For 10 crystals that contain arsenic, the table reports the net spin moment per atom and volume per atom as calculated with PBE in VASP. The calculations do not produce the mean atomic mass. The formula alone determines it.

```
crystal                net moment per atom (μB)  mean atomic mass (u)  volume per atom (Å³)
LaCo2As4 (Fddd)                            0.16                  79.5                  20.1
Zr7Hf2Co2As4 (P4/mbm)                      0.00                  94.2                  18.8
CrAs2P2 (P2_1/c)                           0.40                  52.8                  17.6
Mn3W2As4 (P6_3/mmc)                        1.05                  92.5                  17.0
TiVAs4 (Pnnm)                              0.01                  66.4                  16.8
Ni2PbAs (Pnma)                             0.00                  99.9                  16.6
Ca4Co5AsP4 (Cmcm)                          0.00                  46.7                  16.6
SrCa4Ni17As8 (Amm2)                        0.00                  61.5                  15.3
Zr2Mn12As7 (P-6)                           1.29                  65.1                  14.2
V5Ga2As (Pbam)                             0.00                  58.6                  14.0
```

Zr2Mn12As7 and V5Ga2As have nearly the same volume per atom (14.2 Å³ and 14.0 Å³) but clearly different net spin moments per atom (1.29 μB and 0.00 μB). In these crystals, the net spin moment per atom does not follow the volume per atom in any clear way.